Crystals that contain tungsten, calculated formation energy and mean nearest-neighbour distance

We ran r2SCAN calculations in VASP for 10 crystals that contain tungsten. The table shows the resulting formation energy and mean nearest-neighbour distance.

| crystal | structure | formation energy (eV/atom) | mean nearest-neighbour distance (Å) |
|---|---|---|---|
| RbWO3 | cubic perovskite | -2.23 | 2.154 |
| ZrWS4 | Pc | -0.97 | 2.433 |
| ZrW4N5 | I4/m | -0.38 | 2.107 |
| WP2 | I4/mcm | -0.09 | 2.339 |
| Ta6WSi7 | C2/m | -0.08 | 2.502 |
| W3Si | P4_2/nbc | -0.04 | 2.522 |
| WMo | CsCl type | 0.00 | 2.732 |
| WMoSiC | Pmm2 | 0.04 | 2.287 |
| Ti3W | R-3m | 0.06 | 2.766 |
| NiW3 | Cu3Au type | 0.23 | 2.733 |

The mean nearest-neighbour distance tends to follow the formation energy. Higher values of one mostly come with higher values of the other. An example against the trend: WMoSiC has a formation energy of 0.04 eV/atom, Ta6WSi7 one of -0.08 eV/atom. The mean nearest-neighbour distance of WMoSiC is 2.287 Å, which is smaller than 2.502 Å for Ta6WSi7. The formation energy ranges from -2.23 eV/atom for RbWO3 to 0.23 eV/atom for NiW3.